# Point defects in crystals that contain tantalum: computed maximum shift of a host atom and outward shift of the neighbours

Listed below are the maximum shift of a host atom and outward shift of the neighbours of 14 point defects in crystals that contain tantalum. The values were calculated with UPET 0.3.1 at the PET-MAD-S 1.6 level.

| crystal | crystal structure | defect | max. shift of a host atom (Å) | mean outward shift of neighbours (Å) |
|---|---|---|---|---|
| TaSn2SeS5 | – | Se vacancy, sheet, cell of 35 atoms | 0.58 | 0.114 |
| TaAs2 | C2/m | As vacancy (5-fold site), cell of 35 atoms | 0.19 | 0.066 |
| Ta3NbSi4C8 | P3m1 | Ta vacancy (site 1 of 3), cell of 47 atoms | 0.17 | 0.106 |
| TaNb2VC3 | R3m | Ta vacancy, cell of 27 atoms | 0.11 | 0.033 |
| TaNb2N3 | P-6m2 | Nb vacancy, cell of 23 atoms | 0.11 | 0.093 |
| HfTaC2 | R-3m | Ta vacancy, cell of 27 atoms | 0.08 | 0.078 |
| TaNbN2 | P-6m2 | N vacancy, cell of 35 atoms | 0.05 | −0.039 |
| TaNbW2S8 | – | Ta-on-W antisite, sheet, cell of 36 atoms | 0.05 | 0.035 |
| Ta3Nb2C5 | C2/m | Ta-on-Nb antisite, cell of 30 atoms | 0.04 | −0.026 |
| Ta3CN2 | P-6m2 | N vacancy, cell of 23 atoms | 0.03 | 0.018 |
| TaW2 | Fmmm | Ta-on-W antisite, cell of 36 atoms | 0.02 | 0.011 |
| TaNbCN | P3m1 | C-on-N antisite, cell of 36 atoms | 0.01 | −0.001 |
| Ta3NbC4 | P-6m2 | Ta-on-Nb antisite, cell of 32 atoms | 0.01 | −0.011 |
| TaNbC | P3m1 | Ta-on-Nb antisite, cell of 27 atoms | 0.01 | −0.009 |

Among the crystals listed, the Se vacancy in TaSn2SeS5 exhibits the largest outward shift of the neighbours, at 0.114 Å, while the N vacancy in TaNbN2 exhibits the smallest, at −0.039 Å. A larger maximum shift of a host atom is generally accompanied by a larger outward shift of the neighbours, although the trend is not strict. An exception is provided by the N vacancy in TaNbN2 and the C-on-N antisite in TaNbCN: the N vacancy in TaNbN2 has the larger maximum shift of a host atom (0.05 Å against 0.01 Å), yet its outward shift of the neighbours is smaller (−0.039 Å against −0.001 Å).